I ran SevenNet-0 calculations in SevenNet 0.13.0 for 9 crystals that contain lithium, and the table gives the resulting Young's modulus, density, Debye temperature and Poisson's ratio. It should be kept in mind that such calculations do not show whether every one of these crystals can be made. Some are known only as hypothetical structures.

```
crystal       structure  Young's modulus (GPa)  density (g/cm³)  elastic Debye temperature (K)  Poisson's ratio
K2Li8TaNbO10         P1                  96.55             3.76                            471             0.25
Na3Li2ReO6           C2                  88.01             4.50                            412             0.26
Li2NbVO6            R-3                 180.84             4.09                            637             0.26
LiCl          rock salt                  56.82             2.08                            423             0.27
LiGaS2            I-42d                  51.53             2.86                            322             0.28
Li3As             Fm-3m                  52.28             2.77                            368             0.31
LiYbRhSb          F-43m                  80.70             9.27                            229             0.34
Li2SeC2SN2           P1                   9.55             1.61                            174             0.36
LiGa2AgO4          P3m1                  63.75             5.20                            303             0.38
```

As a rule, though not without exceptions, a higher Young's modulus goes together with a higher Debye temperature in this table. One departure from the trend: LiYbRhSb has a higher Young's modulus than Li3As (80.70 GPa versus 52.28 GPa), while its Debye temperature is lower (229 K versus 368 K). At the upper end of the Young's modulus values is Li2NbVO6 with 180.84 GPa. At the lower end is Li2SeC2SN2 with 9.55 GPa.